This step of the workflow collects the maximum zone-centre phonon frequency without LO shift, Debye temperature and bulk modulus of 14 crystals of three elements, each calculated with PET-OMat-S using UPET.

| crystal | max. phonon at Γ, no LO shift (cm⁻¹) | elastic Debye temperature (K) | bulk modulus (GPa) |
|---|---|---|---|
| RuWN (P4/nmm) | 680.6 | 460.04 | 325.0 |
| ZrCr3N4 (Cmmm) | 604.2 | 702.70 | 209.3 |
| VW2Si6 (C2/m) | 420.4 | 596.60 | 198.3 |
| B5As2N3 (Imm2) | 991.4 | 942.20 | 197.2 |
| Co2NiMo (Pmm2) | 252.8 | 457.27 | 196.0 |
| FeCo2Ni (P4/mmm) | 274.7 | 458.51 | 173.8 |
| Fe2CoPd (Pmmm) | 231.5 | 336.79 | 172.3 |
| Al2RhMo (P4/mmm) | 376.4 | 420.76 | 170.4 |
| Ni2Cu3Ag (Pm) | 267.2 | 350.67 | 149.2 |
| Hf2NiCu (Amm2) | 213.3 | 238.28 | 136.4 |
| YAl8Ru4 (I4/mmm) | 403.8 | 456.63 | 134.7 |
| CoCuSi4 (R-3m) | 387.7 | 397.10 | 131.9 |
| Fe2PdPt (Pmm2) | 239.5 | 323.07 | 127.3 |
| MnZn5O6 (P3m1) | 523.8 | 394.93 | 123.0 |

Looking at the bulk modulus column, RuWN comes out on top with 325.0 GPa and MnZn5O6 at the bottom with 123.0 GPa. Across most of the table, the crystals with a higher Debye temperature are also the ones with a higher bulk modulus. This does not hold for YAl8Ru4 and Fe2CoPd. Although YAl8Ru4 has the higher Debye temperature of the two (456.63 K against 336.79 K), its bulk modulus is lower, at 134.7 GPa against 172.3 GPa. A further exception concerns MnZn5O6 and Hf2NiCu. MnZn5O6 has the higher Debye temperature of the two (394.93 K against 238.28 K), yet its bulk modulus of 123.0 GPa is lower than the 136.4 GPa of Hf2NiCu. Although RuWN and FeCo2Ni are close in Debye temperature (460.04 K and 458.51 K), their bulk modulus is clearly not the same, at 325.0 GPa for RuWN and 173.8 GPa for FeCo2Ni.